Crystals that contain gallium: Young's modulus and density

For 17 crystals that contain gallium, the Young's modulus and density were computed at the PET-OMAD-S level in UPET and are listed here. The mean atomic mass in the table was taken from the formula, not calculated.

| crystal | structure | mean atomic mass (u) | Young's modulus (GPa) | density (g/cm³) |
|---|---|---|---|---|
| AlGa3B2P6 | Cm | 37.0 | 145.9 | 3.6 |
| AlGaPN | P222_1 | 35.4 | 161.4 | 3.9 |
| GaAl3As4 | P-43m | 56.3 | 92.8 | 4.1 |
| Al2Ga3As4P | Cm | 59.4 | 94.4 | 4.4 |
| Al2GaInSb2P2 | Cm | 68.0 | 74.6 | 4.4 |
| AlGa3In8P12 | P1 | 63.6 | 85.9 | 4.5 |
| Al3Ga3Sb5P | Cm | 77.5 | 72.5 | 4.7 |
| GaIn4CuS8 | F-43m | 60.6 | 23.6 | 4.8 |
| Ga7Sb3As2P2 | P1 | 76.1 | 88.3 | 5.2 |
| GaBN2 | R3m | 27.1 | 343.2 | 5.3 |
| Ga3InSbAs3 | Cm | 83.8 | 76.5 | 5.5 |
| Ga2In3Sb3As2 | Imm2 | 99.9 | 59.9 | 5.6 |
| Ga2In2As3N | Fmm2 | 76.0 | 92.0 | 5.8 |
| GaIn3Sb3N | Pmm2 | 99.2 | 54.3 | 6.1 |
| GaIn2Cu3O6 | C2/m | 48.8 | 123.4 | 6.4 |
| ScTaGa2Si2 | C2 | 70.3 | 121.9 | 7.3 |
| Ga2CoRu | P4/mmm | 74.9 | 227.6 | 10.0 |

The highest Young's modulus in the table was found for GaBN2, at 343.2 GPa. The lowest Young's modulus was that of GaIn4CuS8, at 23.6 GPa. On the whole, the mean atomic mass tended to be lower where the Young's modulus was higher. Comparing Ga7Sb3As2P2 with GaIn4CuS8 gave an exception. Ga7Sb3As2P2 had a higher Young's modulus, 88.3 GPa against 23.6 GPa, and still a mean atomic mass that was higher, 76.1 u against 60.6 u. Averaged over the 8 crystals that contain indium, the Young's modulus was 73.8 GPa. For the remaining crystals the mean was 149.8 GPa.